Films with (111) faces: calculated maximum atomic spin moment and density of states near the Fermi level

Below are maximum atomic spin moment and density of states near the Fermi level of 10 films with (111) faces. They come from PBEsol calculations run in VASP. The crystal structures were relaxed beforehand with PBE.

| crystal | crystal structure | film | max. spin moment of an atom (μB) | DOS within 0.2 eV of the Fermi level (states/eV per atom) |
|---|---|---|---|---|
| Co2WSi3(111) | – | 12 Å, W at the surface | 0.186 | 0.51 |
| Fe3Ge(111) | Cu3Au type | 10.5 Å | 2.316 | 0.64 |
| Co(111) | fcc | 8.1 Å | 1.742 | 0.84 |
| MnPt3(111) | Cu3Au type | 11.3 Å | 3.963 | 0.93 |
| Fe(111) | bcc | 4.9 Å | 2.862 | 1.06 |
| VPt3(111) | Cu3Au type | 13.6 Å | 1.402 | 1.20 |
| Fe3Pd(111) | Cu3Au type | 8.6 Å | 2.852 | 1.23 |
| Ni6PtGe(111) | – | 8 Å, Ge at the surface | 0.476 | 1.58 |
| Ti3Ag(111) | Cu3Au type | 7.1 Å | 0.222 | 1.72 |
| Ni3Pt(111) | – | 8 Å, Pt at the surface | 0.761 | 1.75 |

MnPt3(111) has the largest maximum atomic spin moment in the table, at 3.963 μB. Co2WSi3(111) has the smallest, at 0.186 μB. The maximum atomic spin moment and the density of states near the Fermi level show no clear relation in this table.